### Minimum optical phonon frequency, Poisson's ratio, formation energy and mean nearest-neighbour distance of crystals that contain gold

The data set covers 13 crystals that contain gold. For each of them the table gives the minimum optical phonon frequency, Poisson's ratio, formation energy and mean nearest-neighbour distance, calculated with PET-MAD-S 1.6 in UPET.

| crystal | structure | min. optical phonon at Γ (cm⁻¹) | Poisson's ratio | formation energy (eV/atom) | mean nearest-neighbour distance (Å) |
|---|---|---|---|---|---|
| CuAgAuSn | P3m1 | 39 | 0.4822 | 0.1937 | 2.740 |
| InCuAgAu | P3m1 | 50 | 0.4019 | 0.0880 | 2.744 |
| Au2PdPt | P2/m | 34 | 0.3984 | −0.0072 | 2.828 |
| InAuSe2 | P3m1 | 27 | 0.3901 | −0.3328 | 2.572 |
| In4Au3P7 | R3m | 19 | 0.3855 | −0.0464 | 2.462 |
| CuAu3Sn4 | P2/m | 37 | 0.3745 | −0.0841 | 2.743 |
| Ag2AuPd | Pmm2 | 61 | 0.3653 | −0.0703 | 2.832 |
| SrAu2SiS4 | I222 | 36 | 0.3495 | −0.9570 | 2.308 |
| CuAuSn2 | P-3m1 | 70 | 0.3494 | −0.0695 | 2.685 |
| AuPtSn8 | C222 | 45 | 0.3205 | −0.0958 | 2.820 |
| Li2GaAu | F-43m | 127 | 0.3070 | −0.5212 | 2.676 |
| Mg2AuN | R3m | 86 | 0.2805 | −0.7064 | 2.298 |
| Ca2AuP | Heusler | 80 | 0.2599 | −1.0191 | 3.082 |

Of all the crystals here, Li2GaAu has the highest minimum optical phonon frequency (127 cm⁻¹) and In4Au3P7 the lowest minimum optical phonon frequency (19 cm⁻¹). The minimum optical phonon frequency and the Poisson's ratio tend to run against each other: where the minimum optical phonon frequency is higher, the Poisson's ratio is mostly lower. CuAgAuSn has a higher minimum optical phonon frequency than In4Au3P7 (39 cm⁻¹ against 19 cm⁻¹), yet its Poisson's ratio is higher (0.4822 against 0.3855). For the 3 crystals that contain indium, the minimum optical phonon frequency averages 32 cm⁻¹, against 62 cm⁻¹ for the remaining ones.